Calculations with PBE in CP2K gave the mean nearest-neighbour distance, density and density of states near the Fermi level listed here for 11 crystals of three elements. Volumes from PBE are usually a little larger than measured ones, which makes the densities slightly too low.

<table>
<tr><th>crystal</th><th>structure</th><th>mean nearest-neighbour distance (Å)</th><th>density (g/cm³)</th><th>DOS within 0.2 eV of the Fermi level (states/eV per atom)</th></tr>
<tr><td>Ru2SiGe</td><td>Pmn2_1</td><td>2.4765</td><td>8.70</td><td>0.76</td></tr>
<tr><td>Ti3AlRh4</td><td>Im-3m</td><td>2.6721</td><td>8.23</td><td>1.25</td></tr>
<tr><td>TaNiGe</td><td>P4/nmm</td><td>2.5077</td><td>10.90</td><td>0.78</td></tr>
<tr><td>Nb2AlC</td><td>P6_3/mmc</td><td>2.3575</td><td>6.37</td><td>0.40</td></tr>
<tr><td>PdPt5Ge3</td><td>Amm2</td><td>2.5327</td><td>15.10</td><td>0.25</td></tr>
<tr><td>LaFeSi</td><td>P4/nmm</td><td>2.5678</td><td>6.06</td><td>0.95</td></tr>
<tr><td>ScZrCu2</td><td>Pm</td><td>2.6797</td><td>6.16</td><td>0.83</td></tr>
<tr><td>Mg3NiC4</td><td>Immm</td><td>1.8334</td><td>3.36</td><td>0.35</td></tr>
<tr><td>NiRuSi4</td><td>P4/mmm</td><td>2.3779</td><td>5.27</td><td>0.36</td></tr>
<tr><td>Ga2PN</td><td>R3m</td><td>2.0968</td><td>4.69</td><td>0.08</td></tr>
<tr><td>Cs2TaCl6</td><td>Fm-3m</td><td>2.7244</td><td>3.58</td><td>1.01</td></tr>
</table>

At the top of the range in mean nearest-neighbour distance stood Cs2TaCl6 with 2.7244 Å, and at the bottom Mg3NiC4 with 1.8334 Å. Where the mean nearest-neighbour distance was larger, the density of states near the Fermi level was usually higher too.

PdPt5Ge3 and Nb2AlC went against this. PdPt5Ge3 had the larger mean nearest-neighbour distance, 2.5327 Å against 2.3575 Å, but its density of states near the Fermi level, 0.25 states/eV per atom, was lower than the 0.40 states/eV per atom of Nb2AlC. With almost equal mean nearest-neighbour distance (2.5077 Å for TaNiGe, 2.5327 Å for PdPt5Ge3), the two differed clearly in density of states near the Fermi level, at 0.78 states/eV per atom and 0.25 states/eV per atom.